### Calculated mean nearest-neighbour distance and formation energy for crystals that contain germanium

This brief covers 17 crystals that contain germanium. Their mean nearest-neighbour distance and formation energy were calculated with AM05, run in VASP 6.6.1. Mean atomic masses are taken from the formulae, not from the calculations.

| crystal | structure | mean atomic mass (u) | mean nearest-neighbour distance (Å) | formation energy (eV/atom) |
|---|---|---|---|---|
| BaMgGe | P4/nmm | 78.1 | 3.03 | −0.541 |
| GeSb2Se4 | I-4m2 | 90.3 | 2.80 | −0.170 |
| LuAuGe | P6_3mc | 148.2 | 2.71 | −0.797 |
| GeSn | wurtzite | 95.7 | 2.65 | 0.040 |
| Ti2NbGe6 | C222 | 69.4 | 2.65 | −0.520 |
| Pt4GePb | P-6m2 | 176.7 | 2.65 | −0.038 |
| TiGe | NiAs type | 60.2 | 2.60 | −0.447 |
| V2Mo2Si5Ge3 | Amm2 | 54.3 | 2.57 | −0.461 |
| GeSn | R-3m | 95.7 | 2.57 | 0.024 |
| Ru4GeSn3 | R3 | 104.1 | 2.56 | −0.117 |
| Ge7Sn | Pmm2 | 78.4 | 2.49 | 0.022 |
| NiPdGe | P-62m | 79.2 | 2.48 | −0.401 |
| TiCoGe | P-62m | 59.8 | 2.44 | −0.672 |
| SiGe2 | C2/m | 57.8 | 2.39 | 0.015 |
| NbCo6Si2Ge4 | P-6m2 | 61.0 | 2.39 | −0.464 |
| TiCo6Si2Ge4 | P-6m2 | 57.6 | 2.38 | −0.503 |
| Li2GeC | P6_3/mmc | 24.6 | 2.28 | 0.791 |

Of all the entries, Li2GeC has the highest formation energy, at 0.791 eV/atom. The lowest formation energy, −0.797 eV/atom, is found for LuAuGe. The data show no evident relation between the mean nearest-neighbour distance and the formation energy. Of the entries, 4 contain titanium. Their mean formation energy is −0.535 eV/atom, compared with −0.161 eV/atom for the others.